Computed values of band gaps for crystals that contain zinc

The table below lists the band gaps of 13 crystals that contain zinc, as calculated with PW91 in FLEUR. Before the values were computed, the structures were relaxed with PBEsol. The column of mean atomic masses was derived from the formulas, not from the calculations.

```
crystal      structure  mean atomic mass (u)  band gap (eV)
ZnTe         rock salt                    96           0.00
ZnTe          wurtzite                    96           1.34
NaLiZn3Te4       P-43m                    82           1.32
ZnCu2SnSe3S         Cm                    73           0.00
NaZnSb          P4/nmm                    70           0.00
ZnNi         CsCl type                    62           0.00
KZnAs         P6_3/mmc                    60           0.44
V2ZnAl          P4/mmm                    49           0.00
ZnF2            rutile                    34           3.63
Mg4ZnCdO6        P-3m1                    31           2.30
ScZnAlO4           R3m                    29           3.34
Mg3ZnO4           R-3m                    25           3.39
Mg5ZnO6           C2/m                    24           3.66
```

A mean band gap of 3.17 eV is obtained for the 4 crystals that contain oxygen, and one of 0.75 eV for the rest. A tendency can be seen in the table: where the mean atomic mass is higher, the band gap is usually smaller. If ZnTe (wurtzite) is compared with V2ZnAl, the tendency is seen to be reversed. The mean atomic mass of ZnTe (wurtzite) (96 u) is higher than that of V2ZnAl (49 u), whereas its band gap (1.34 eV) is larger than that of V2ZnAl (0.00 eV). The same is observed for NaLiZn3Te4 relative to ZnNi: with 82 u against 62 u, the mean atomic mass of NaLiZn3Te4 is higher, and yet its band gap is larger, at 1.32 eV compared with 0.00 eV. The calculations do not decide whether all the crystals can be made, and some of them have not been made at all.